For 8 crystals that contain oxygen, we calculated the transverse speed of sound and elastic constant C12 with MACE-MPA-0 as implemented in MACE.

| crystal | structure | transverse speed of sound (km/s) | C12 (GPa) |
|---|---|---|---|
| ZnCdCu2O4 | P4/mmm | 2.31 | 139.5 |
| BaTiSO2 | P4/mmm | 3.50 | 131.5 |
| Ti2CoO4 | spinel | 3.16 | 131.4 |
| BaRuO3 | cubic perovskite | 2.93 | 128.3 |
| LaY2ScO6 | R3 | 3.40 | 120.7 |
| MgHfAl2O6 | P4/mmm | 4.44 | 118.8 |
| LiPb2IO6 | Fm-3m | 1.67 | 71.5 |
| CsSbO3 | cubic perovskite | 3.23 | 52.9 |

No consistent trend connects the transverse speed of sound with the elastic constant C12 in this table. MgHfAl2O6 shows the highest transverse speed of sound, 4.44 km/s. At the other end, LiPb2IO6 has the lowest transverse speed of sound, 1.67 km/s.